The lattice parameter c and volume per atom given here for 13 crystals of the NiAs type are computed values. They come from PET-OMAD-S calculations carried out with UPET.

| crystal | c (Å) | volume per atom (Å³) |
|---|---|---|
| ZrTe | 7.842 | 23.26 |
| LuSe | 7.226 | 21.90 |
| CdTe | 6.943 | 27.40 |
| TiGe | 6.408 | 17.37 |
| PdS | 5.613 | 15.65 |
| IrPb | 5.607 | 20.77 |
| PtGe | 5.376 | 16.91 |
| BAs | 5.318 | 12.40 |
| ZrC | 5.210 | 12.69 |
| CuBi | 5.079 | 20.72 |
| BP | 4.993 | 10.15 |
| NiAs | 4.960 | 13.97 |
| BN | 3.969 | 5.25 |

There is a tendency for lattice parameter c and volume per atom to move in the same direction. Crystals with a larger lattice parameter c mostly show a larger volume per atom. PdS and CuBi run against this trend. PdS has the larger lattice parameter c (5.613 Å against 5.079 Å). Yet its volume per atom is smaller, at 15.65 Å³ against 20.72 Å³. Another exception is found for TiGe and IrPb. The lattice parameter c of TiGe is larger, at 6.408 Å compared with 5.607 Å for IrPb. Yet the volume per atom of TiGe is smaller, at 17.37 Å³ compared with 20.77 Å³. The volume per atom of CdTe is the largest in this set, at 27.40 Å³. At the other end, BN has a volume per atom of 5.25 Å³. Compare CuBi and BP. Their lattice parameters c are 5.079 Å and 4.993 Å, nearly equal. Their volumes per atom are 20.72 Å³ and 10.15 Å³, clearly different.